# Table of gap between filled and empty levels, maximum atomic spin moment and defect formation energy for germanium vacancies

Using the unnamed code with r2SCAN, we calculated the gap between filled and empty levels, maximum atomic spin moment and defect formation energy for 8 germanium vacancies. The table shows what came out.

```
crystal    crystal structure                                      defect  gap between filled and empty levels (eV)  max. spin moment of an atom (μB)  defect formation energy (eV)
K2GeAs2                 Ibam                Ge vacancy, cell of 29 atoms                                      0.00                              0.34                          3.29
Si11Ge3                   Cm  Ge vacancy (site 3 of 3), cell of 55 atoms                                      0.07                              0.00                          3.95
Cd2GeSnO6                 R3                Ge vacancy, cell of 39 atoms                                      0.09                              0.50                         12.12
SiGe3O8                 C2/m  Ge vacancy (site 1 of 2), cell of 47 atoms                                      0.27                              0.62                         11.96
LiGe2N3               Cmc2_1                Ge vacancy, cell of 35 atoms                                      0.44                              1.13                          8.75
SiGe4SnN8                I-4                Ge vacancy, cell of 27 atoms                                      0.52                              0.64                          7.73
Sr3GeO5                P-43m                Ge vacancy, cell of 35 atoms                                      1.33                              0.69                         10.25
Si2GeO6                   C2                Ge vacancy, cell of 35 atoms                                      1.42                              0.69                         12.69
```

The gap between filled and empty levels spans from 0.00 eV for the Ge vacancy in K2GeAs2 to 1.42 eV for the Ge vacancy in Si2GeO6. The maximum atomic spin moment and the gap between filled and empty levels mostly rise together here. The Ge vacancy in LiGe2N3 and the Ge vacancy in Sr3GeO5 go against this. Although the Ge vacancy in LiGe2N3 has the larger maximum atomic spin moment of the two, 1.13 μB against 0.69 μB, its gap between filled and empty levels is smaller, 0.44 eV against 1.33 eV. Taking only the 4 crystals that contain oxygen, we get a mean gap between filled and empty levels of 0.78 eV. The other crystals give 0.26 eV. Each defect is neutral, and its energy is computed for atoms exchanged with the pure elements.